In this exercise we examine 12 crystals that contain zinc. The table reports their transverse speed of sound, density and elastic constant C11, each calculated with PET-OMAD-S as implemented in UPET.

| crystal | structure | transverse speed of sound (km/s) | density (g/cm³) | C11 (GPa) |
|---|---|---|---|---|
| Mg3ZnSe4 | P-43m | 2.04 | 3.74 | 61.6 |
| ZnHgSiSe4 | I-4 | 1.84 | 6.00 | 64.6 |
| ZnTe | zinc blende | 2.03 | 5.72 | 69.0 |
| Zn2Cd2Te3Se | R3m | 1.75 | 5.75 | 73.4 |
| ZnPbSe2 | R-3m | 1.61 | 7.80 | 80.7 |
| Zn2Hg2SeS3 | P3m1 | 1.81 | 6.41 | 82.8 |
| NaZn2 | P6/mmm | 2.04 | 4.77 | 85.4 |
| LuZnSn | half-Heusler | 1.33 | 8.85 | 97.9 |
| Zn2GeSnP4 | I-4 | 3.04 | 4.41 | 110.6 |
| ZnPb3Se2S2 | I4/mmm | 1.71 | 7.56 | 121.2 |
| ZnGeP2 | I-42d | 3.34 | 4.21 | 122.7 |
| MgZnCu6 | P4/mmm | 2.50 | 7.98 | 151.5 |

The density is highest for LuZnSn, which reaches 8.85 g/cm³, and lowest for Mg3ZnSe4, which has 3.74 g/cm³. A higher transverse speed of sound is generally accompanied by a lower density in this table. The tendency does not hold in every case. Compare MgZnCu6 and Zn2Cd2Te3Se: the former has the higher transverse speed of sound (2.50 km/s against 1.75 km/s), but its density is higher (7.98 g/cm³ against 5.75 g/cm³).